## Tabulated lattice parameter a and density for crystals of space group P3m1 that contain sulfur

Each of the 8 crystals of space group P3m1 that contain sulfur in the table has been treated with r2SCAN+D3(BJ) in GPAW 26.7.0, and the lattice parameter a and density given there are the results of these calculations.

| crystal | a (Å) | density (g/cm³) |
|---|---|---|
| TaNbTe2S2 | 3.499 | 7.070 |
| NbMoSeS3 | 3.279 | 5.236 |
| ZnCdSeS | 4.010 | 5.107 |
| Ta3MoSeS7 | 3.302 | 6.722 |
| GaIn2S4 | 3.908 | 4.256 |
| MgCdSeS | 4.153 | 4.064 |
| TaMo3Se3S5 | 3.257 | 6.250 |
| GaIn2Se2S2 | 3.980 | 4.857 |

Within this set, MgCdSeS shows the largest lattice parameter a and TaMo3Se3S5 the smallest. Where the lattice parameter a is larger, the density is usually lower.

Counter to this trend, the lattice parameter a of TaNbTe2S2 (3.499 Å) is larger than that of NbMoSeS3 (3.279 Å), and yet the density of TaNbTe2S2 (7.070 g/cm³) is higher than that of NbMoSeS3 (5.236 g/cm³). Another departure concerns ZnCdSeS, whose lattice parameter a of 4.010 Å is larger than the 3.908 Å of GaIn2S4. Even so, the density of ZnCdSeS (5.107 g/cm³) is higher than that of GaIn2S4 (4.256 g/cm³).